Calculated basal-plane lattice thermal conductivity at 300 K and elastic constant C33 for crystals of space group P-4m2

I calculated the basal-plane lattice thermal conductivity at 300 K and elastic constant C33 of 6 crystals of space group P-4m2 with PET-OMat-S, using UPET, and the values are collected in the table below.

| crystal | basal-plane lattice thermal conductivity at 300 K (W/(m K)) | C33 (GPa) |
|---|---|---|
| GaBP2 | 77.3 | 208.7 |
| GaAlP2 | 47.7 | 123.0 |
| Al3AsP2 | 46.9 | 116.6 |
| Al2SbP | 36.3 | 97.1 |
| InAlSb2 | 14.4 | 61.2 |
| HgCdTe2 | 1.7 | 43.4 |

If you sort the crystals by basal-plane lattice thermal conductivity at 300 K, you get exactly the same order as when you sort them by elastic constant C33. There are no exceptions. I get the highest elastic constant C33 for GaBP2 (208.7 GPa) and the lowest elastic constant C33 for HgCdTe2 (43.4 GPa).